## Computed minimum direct gap, electron affinity and ionisation energy of films with (11-20) faces

Calculated with LDA in VASP 6.6.1, the minimum direct gap, electron affinity and ionisation energy of 13 films with (11-20) faces are collected in the table below. PBEsol was used beforehand to relax the crystal structures.

```
crystal,crystal structure,film,minimum direct gap (eV),electron affinity (eV),ionisation energy (eV)
SrCdF4(11-20),R-3m,5.9 Å,4.01,3.1,6.8
LiAgCl2(11-20),R3m,6.0 Å,2.88,3.9,6.7
NaBiS2(11-20),R-3m,8.0 Å,1.88,3.3,5.0
AlGaInAs3(11-20),P3m1,4.1 Å,1.74,3.9,5.5
SiGe(11-20),R-3m,"5.9 Å, H-capped",1.40,3.4,4.8
TlSbPBr(11-20),R3m,4.0 Å,1.15,3.9,4.9
VAlC2(11-20),R3m,9.8 Å,0.83,4.1,4.9
AgInTe2(11-20),P3m1,6.8 Å,0.82,4.6,5.3
GeSnTeS(11-20),R3m,8.3 Å,0.75,4.3,4.9
AsP(11-20),R3m,5.4 Å,0.53,4.9,5.2
GeSe(11-20),R3m,21.5 Å,0.41,4.5,4.9
In2TeC(11-20),R3m,5.9 Å,0.37,4.6,4.9
LiBiO3(11-20),R-3c,8.1 Å,0.23,7.2,7.5
```

Ionisation energy shows no clear dependence on minimum direct gap here.